Calculations with SevenNet-0, run in SevenNet, gave the surface energy and mean nearest-neighbour distance of 12 films that contain silicon, which are listed in the table.

\begin{tabular}{lrrrr}
\hline
crystal & crystal structure & film & surface energy (J/m²) & mean nearest-neighbour distance (Å) \\
\hline
SiC(010) & Cm & 5.9 Å & 0.3 & 1.6851 \\
CoNi2Si6(100) & Immm & 3.8 Å & 1.0 & 2.2850 \\
NiRuSiGe(001) & P2\_1 & 9.3 Å & 1.1 & 2.3786 \\
Co2NiSi6(100) & Immm & 3.8 Å & 1.1 & 2.2795 \\
HfNiSi2(100) & Pmn2\_1 & 7.7 Å & 1.2 & 2.4419 \\
TiSi2(010) & Fddd & 10.3 Å & 1.4 & 2.5408 \\
NiSi(001) & Pnma & 11.3 Å & 1.4 & 2.2717 \\
CrSi(001) & P2\_13 & 11.4 Å & 1.8 & 2.3502 \\
Hf2SiC(100) & Imm2 & 4.6 Å & 2.0 & 2.1908 \\
HfMoSi(001) & Pnma & 12.3 Å & 2.3 & 2.5982 \\
Si2GeN4(010) & P2\_1/m & 7.5 Å & 2.3 & 1.7084 \\
Si3N4(0001) & P6\_3/m & 5.9 Å & 2.6 & 1.6628 \\
\hline
\end{tabular}

The surface energy did not follow the mean nearest-neighbour distance in any clear way across these crystals. In this set, the mean nearest-neighbour distance was largest for HfMoSi(001), with 2.5982 Å, and smallest for Si3N4(0001), with 1.6628 Å. A nearly equal mean nearest-neighbour distance did not mean a similar surface energy: SiC(010) (1.6851 Å) and Si2GeN4(010) (1.7084 Å) gave a surface energy of 0.3 J/m² and 2.3 J/m², respectively.